Using VASP at the LAK level, we calculated the effective hole mass and effective electron mass of 6 crystals that contain antimony. The table summarizes the results. Before the calculations, each crystal structure was relaxed with PBE.

| crystal | structure | hole mass (mₑ) | electron mass (mₑ) |
|---|---|---|---|
| Al2SbAs | R3m | 0.23 | 0.143 |
| Al5Sb3As2 | I-4m2 | 0.24 | 0.376 |
| Sr4Sb2O | I4/mmm | 0.33 | 0.256 |
| Na2BiSbO4 | P1 | 1.25 | 0.457 |
| BiSbAs2O10 | P-1 | 2.56 | 0.626 |
| Sn4Bi3SbO14 | R-3m | 3.90 | 0.413 |

With 3.90 mₑ, Sn4Bi3SbO14 shows the largest effective hole mass. Al2SbAs shows the smallest, with 0.23 mₑ. In most cases, the effective hole mass is larger where the effective electron mass is larger. Al5Sb3As2 departs from this trend: its effective electron mass of 0.376 mₑ exceeds the 0.256 mₑ of Sr4Sb2O, yet its effective hole mass of 0.24 mₑ is smaller than the 0.33 mₑ of Sr4Sb2O. The 3 crystals that contain bismuth have a mean effective hole mass of 2.57 mₑ, the others one of 0.27 mₑ.